Computed gap between filled and empty levels and maximum atomic spin moment for point defects in crystals that contain oxygen

Below are gap between filled and empty levels and maximum atomic spin moment for 11 point defects in crystals that contain oxygen. All numbers come from our own r2SCAN+rVV10 calculations in the unnamed plane-wave code. The structures come from an earlier relaxation with PBE, a different method from the one used here.

| crystal | crystal structure | defect | gap between filled and empty levels (eV) | max. spin moment of an atom (μB) |
|---|---|---|---|---|
| AlFe2BiO6 | R3 | Bi vacancy, cell of 39 atoms | 0.00 | 3.75 |
| BaSrTi2O6 | P4mm | Fe-doped, cell of 30 atoms | 0.00 | 3.16 |
| Na2CoSnO4 | C2/m | Sn vacancy, cell of 31 atoms | 0.92 | 2.83 |
| MgZn2O3 | Cmc2_1 | Ni-doped, cell of 24 atoms | 0.89 | 1.61 |
| ScTaO4 | C2/c | Ta vacancy, cell of 23 atoms | 0.00 | 1.02 |
| SiO2 | C222_1 | Si vacancy, cell of 35 atoms | 1.36 | 0.76 |
| NaLiTaNbO6 | R3 | Nb vacancy, cell of 39 atoms | 0.44 | 0.64 |
| ZnSiO3 | C2/m | Si vacancy, cell of 29 atoms | 0.00 | 0.58 |
| Na2CO3 | C2/m | B-doped, cell of 48 atoms | 0.20 | 0.22 |
| HfGeO4 | I4_1/a | Al-doped, cell of 24 atoms | 0.00 | 0.12 |
| RbLuSO | R3m | Rb interstitial, cell of 29 atoms | 0.00 | 0.03 |

The maximum atomic spin moment does not follow the gap between filled and empty levels in any clear way here. For the maximum atomic spin moment, the Bi vacancy in AlFe2BiO6 leads the table with 3.75 μB, and the Rb interstitial in RbLuSO comes last with 0.03 μB.